### Cohesive energies for a set of crystals of four elements

Calculated cohesive energies are given for 9 crystals of four elements, using AFQMC as implemented in the unnamed code with VASP 6.6.1. All structures had previously been relaxed at the r2SCAN level. Unlike the other columns, the mean atomic mass comes from the formula alone.

| crystal | structure | cohesive energy (eV/atom) | mean atomic mass (u) |
|---|---|---|---|
| BaBiAsO6 | P312 | 4.36 | 57.47 |
| BeAl2SiP4 | I-42m | 4.27 | 26.87 |
| MgInAsSe | R3m | 3.29 | 73.25 |
| Li3Al2GaO6 | Cm | 5.13 | 20.04 |
| AgSiBO4 | I-4 | 5.79 | 30.11 |
| ZnCdTeSe | Pmm2 | 2.52 | 96.09 |
| SrBiAsO6 | P312 | 4.34 | 51.95 |
| BeAl2SiN4 | I-42m | 5.82 | 18.39 |
| CaBiAsO6 | P312 | 4.34 | 46.66 |

Across the set, cohesive energy spans 2.52 eV/atom (ZnCdTeSe) to 5.82 eV/atom (BeAl2SiN4). The data show a tendency for cohesive energy to be lower where mean atomic mass is higher. For BaBiAsO6 and BeAl2SiP4, the trend is reversed: 57.47 u against 26.87 u in mean atomic mass, but 4.36 eV/atom against 4.27 eV/atom in cohesive energy, so the cohesive energy of BaBiAsO6 is higher. Crystals that contain silicon (3 in total) have a mean cohesive energy of 5.29 eV/atom, against 4.00 eV/atom for the others.